A survey of bulk modulus, volume per atom and Debye temperature in crystals of 5 elements

What follows is a table of 13 crystals of 5 elements, each given with its bulk modulus, volume per atom and Debye temperature. None of these figures was measured: they come from calculations with SevenNet-l3i5, carried out in SevenNet.

| crystal | structure | bulk modulus (GPa) | volume per atom (Å³) | elastic Debye temperature (K) |
|---|---|---|---|---|
| Hf4Si2GeSnO16 | P-4m2 | 200.9 | 11.8 | 471.87 |
| Sr2CaMgC4O12 | Pm | 67.3 | 12.2 | 397.49 |
| LiHfTiBiO6 | R3 | 103.2 | 12.5 | 360.38 |
| HfNbCo4Mo2Si4 | Pm | 210.4 | 13.2 | 423.40 |
| BaSrHfTiO6 | Pmmm | 162.7 | 13.6 | 523.97 |
| Ba4ZrTiSn2O12 | I4/mmm | 147.6 | 14.4 | 511.97 |
| Zr3Mn3Ir3Si2Ge | Imm2 | 181.7 | 14.7 | 245.21 |
| Mn2AlInCd2Cu2 | P4mm | 81.0 | 16.0 | 241.68 |
| ScAlGaInS6 | R3 | 83.3 | 20.0 | 342.35 |
| ZnCu2GeTe3Se | P1 | 51.7 | 26.5 | 203.13 |
| Ga4In4SbAs6P | Pm | 50.1 | 27.1 | 241.98 |
| Ga4In2Sb4AsP | Pm | 41.5 | 29.0 | 210.43 |
| BaSr5GaBiO2 | P4/mmm | 28.6 | 29.1 | 192.06 |

There is a general tendency for the bulk modulus to be higher where the Debye temperature is higher. One departure from the rule concerns Sr2CaMgC4O12 and Zr3Mn3Ir3Si2Ge. Although Sr2CaMgC4O12 has the higher Debye temperature (397.49 K, compared with 245.21 K), its bulk modulus of 67.3 GPa is lower than the 181.7 GPa of Zr3Mn3Ir3Si2Ge.

Of all the entries, HfNbCo4Mo2Si4 shows the highest bulk modulus and BaSr5GaBiO2 the lowest: 210.4 GPa against 28.6 GPa. Although their Debye temperatures are almost equal (245.21 K for Zr3Mn3Ir3Si2Ge, 241.98 K for Ga4In4SbAs6P), the two differ markedly in bulk modulus, at 181.7 GPa and 50.1 GPa.